For 11 crystals that contain barium, the shear modulus, volume per atom and minimum optical phonon frequency below were calculated with PBE in the unnamed plane-wave code.

<table>
<tr><th>crystal</th><th>shear modulus (GPa)</th><th>volume per atom (Å³)</th><th>min. optical phonon at Γ (cm⁻¹)</th></tr>
<tr><td>BaCa5 (C2/m)</td><td>7</td><td>45.3</td><td>53</td></tr>
<tr><td>BaPI (Cc)</td><td>9</td><td>36.8</td><td>33</td></tr>
<tr><td>BaMgCd4Sb4 (P2/m)</td><td>12</td><td>30.4</td><td>−39</td></tr>
<tr><td>BaAu2PbO4 (C2/m)</td><td>16</td><td>20.2</td><td>45</td></tr>
<tr><td>BaMnBiAs (I4/mmm)</td><td>27</td><td>28.9</td><td>37</td></tr>
<tr><td>BaSrSi4 (P-3m1)</td><td>36</td><td>24.5</td><td>81</td></tr>
<tr><td>Ba2ZrPbO6 (P4/mmm)</td><td>76</td><td>15.7</td><td>65</td></tr>
<tr><td>BaSrZr2O6 (Pmm2)</td><td>77</td><td>14.8</td><td>45</td></tr>
<tr><td>Ba2ZrNbO6 (P4/mmm)</td><td>89</td><td>14.6</td><td>79</td></tr>
<tr><td>Ba2TiRuO6 (P4/mmm)</td><td>93</td><td>13.0</td><td>−142</td></tr>
<tr><td>Ba2TaAlO6 (Fm-3m)</td><td>93</td><td>12.9</td><td>131</td></tr>
</table>

Crystals with a higher shear modulus mostly have a smaller volume per atom. BaMnBiAs runs against this: its shear modulus is higher than that of BaAu2PbO4 (27 GPa against 16 GPa), but its volume per atom is larger (28.9 Å³ against 20.2 Å³). Averaged over the 6 crystals that contain oxygen, the volume per atom is 15.2 Å³. The remaining crystals average 33.2 Å³. The largest volume per atom belongs to BaCa5, the smallest to Ba2TaAlO6.

If a phonon frequency in the table is negative, it is imaginary, and the structure is then not stable in its current form. Some of these crystals exist only on paper, and calculations of this kind cannot show whether all of them can be made.